Listed below are 13 crystals that contain nitrogen together with their width of the top valence band and band gap, as calculated in the unnamed plane-wave code at the PBE level.

| crystal | structure | top valence band width (eV) | band gap (eV) |
|---|---|---|---|
| YN | rock salt | 2.22 | 0.2 |
| AlN | zinc blende | 2.63 | 3.3 |
| AlBN2 | chalcopyrite | 1.04 | 2.9 |
| GaN | zinc blende | 3.50 | 1.5 |
| AlN | wurtzite | 2.34 | 4.0 |
| GaN | P4_2/mnm | 1.85 | 1.7 |
| GaN | wurtzite | 2.67 | 1.7 |
| AlN | Pm-3n | 1.44 | 2.6 |
| Ge3N4 | P6_3/m | 1.16 | 1.8 |
| Li3N | P6/mmm | 1.04 | 1.1 |
| GaN | Pm-3n | 1.49 | 1.5 |
| AlN | rock salt | 3.85 | 4.4 |
| Cu3N | Pm-3m | 1.75 | 0.2 |

Sorting the crystals by width of the top valence band does not bring any clear order to the band gap.